### A table of point defects in crystals that contain oxygen and their distance to the site's neighbours, change in volume per atom and maximum gap near the Fermi level

For a first look at point defects in crystals that contain oxygen, the table shows the distance to the site's neighbours, change in volume per atom and maximum gap near the Fermi level of 12 of them, as calculated with PBEsol in VASP 6.6.1.

| crystal | crystal structure | defect | mean distance to neighbours (Å) | change in volume (%) | max. gap near the Fermi level (eV) |
|---|---|---|---|---|---|
| YTaO4 | P2/c | 12.5% P | 2.50 | 18.009 | 1.0 |
| SnSiO4 | Cmmm | Cl-doped, +0.8% biaxial strain in the (001) plane, cell of 24 atoms | 2.16 | 8.096 | 0.8 |
| GaHO2 | Pnma | 12.5% Pb | 2.28 | 6.320 | 1.7 |
| AlGaO3 | C2/m | 5.56% Cl | 2.43 | 6.302 | 2.7 |
| MgZnO2 | Pmc2_1 | In-doped, cell of 32 atoms | 2.11 | 2.712 | 1.6 |
| MgSnO3 | R-3 | Cd-doped, cell of 40 atoms | 2.28 | 1.947 | 2.3 |
| TiSiO4 | F-43m | 6.25% F | 1.85 | 1.833 | 3.9 |
| KAlSiO4 | P6_3 | 4.17% N | 1.76 | 0.740 | 3.5 |
| SiGeO4 | Cmmm | 25% Ga, −2.25% biaxial strain in the (001) plane | 1.91 | 0.435 | 3.7 |
| NaReO4 | I4_1/a | 6.25% N | 1.79 | -0.036 | 2.3 |
| VPbO3 | P4mm | N-doped, cell of 30 atoms | 1.65 | -1.513 | 0.6 |
| SrCO3 | R-3c | Mg-doped, cell of 40 atoms | 2.17 | -5.790 | 4.5 |

As a general tendency, the change in volume per atom is larger where the distance to the site's neighbours is larger. Mg-doped SrCO3 and TiSiO4 with 6.25% F go against this. With 2.17 Å, Mg-doped SrCO3 has the larger distance to the site's neighbours (for TiSiO4 with 6.25% F it is 1.85 Å), but the change in volume per atom of Mg-doped SrCO3, -5.790 %, is smaller than that of TiSiO4 with 6.25% F, 1.833 %. A further exception shows up when we compare Cd-doped MgSnO3 with Cl-doped SnSiO4. Even though Cd-doped MgSnO3 has the larger distance to the site's neighbours of the two (2.28 Å versus 2.16 Å), the change in volume per atom of Cd-doped MgSnO3 is smaller, with 1.947 % while Cl-doped SnSiO4 reaches 8.096 %. A similar distance to the site's neighbours does not mean a similar change in volume per atom: Cl-doped SnSiO4 and Mg-doped SrCO3 have 2.16 Å and 2.17 Å, but 8.096 % and -5.790 %.